Computed values of elastic constant C11 and lattice parameter a for crystals with the Heusler structure that contain silver

This table presents the elastic constant C11 and lattice parameter a of 14 crystals with the Heusler structure that contain silver. The values were computed with MACE-MPA-0 using MACE.

\begin{tabular}{lrr}
\hline
crystal & C11 (GPa) & a (Å) \\
\hline
Li2AgSb & 43 & 6.55 \\
AgAuHg2 & 54 & 6.87 \\
LiGa2Ag & 54 & 6.46 \\
LiAg2Sn & 61 & 6.65 \\
MnAg2Sn & 64 & 6.70 \\
Ga2AgAu & 67 & 6.62 \\
CuAg2Sn & 69 & 6.60 \\
InAg2Au & 71 & 6.72 \\
Cd2AgAu & 74 & 6.76 \\
Mg2AgAu & 81 & 6.62 \\
NiAg2Sn & 81 & 6.51 \\
TmInAg2 & 94 & 6.95 \\
AgPd2Sn & 114 & 6.51 \\
AlCu2Ag & 116 & 6.09 \\
\hline
\end{tabular}

Within this set, the elastic constant C11 does not follow the lattice parameter a in any recognizable way.